Listed below are the gap between filled and empty levels and defect formation energy of 11 sulfur interstitials, as calculated in Quantum ESPRESSO with rev-vdW-DF2.

| crystal | crystal structure | defect | gap between filled and empty levels (eV) | defect formation energy (eV) |
|---|---|---|---|---|
| Sb4Se3S3 | Pm | S interstitial, cell of 41 atoms | 0.894 | 0.8 |
| CdPbSeS | R3m | S interstitial, cell of 29 atoms | 0.732 | 0.9 |
| Mo4Se5S3 | P3m1 | S interstitial, cell of 37 atoms | 0.044 | 1.2 |
| WSeS | P3m1 | S interstitial, cell of 37 atoms | 0.529 | 1.2 |
| W4Se7S | P3m1 | S interstitial, cell of 37 atoms | 0.522 | 1.3 |
| Mo2Se3S | P3m1 | S interstitial, cell of 25 atoms | 0.394 | 2.1 |
| MoSeS | P-6m2 | S interstitial, cell of 25 atoms | 0.380 | 2.2 |
| MoS2 | P6_3/mmc | S interstitial, cell of 25 atoms | 0.580 | 2.5 |
| WMoS4 | P-6m2 | S interstitial, cell of 25 atoms | 0.484 | 2.7 |
| TiS2 | CdI2 type | S interstitial, +1% biaxial strain in the (0001) plane, cell of 28 atoms | 0.132 | 3.9 |
| WS2 | P6_3/mmc | S interstitial, cell of 25 atoms | 0.799 | 4.3 |

For the crystals considered here, the gap between filled and empty levels and the defect formation energy vary largely independently of each other. Of the crystals in the table, the S interstitial in Sb4Se3S3 has the largest gap between filled and empty levels (0.894 eV) and the S interstitial in Mo4Se5S3 the smallest (0.044 eV). Each defect is taken to be neutral, and its energy is calculated for the exchange of atoms with the pure elements.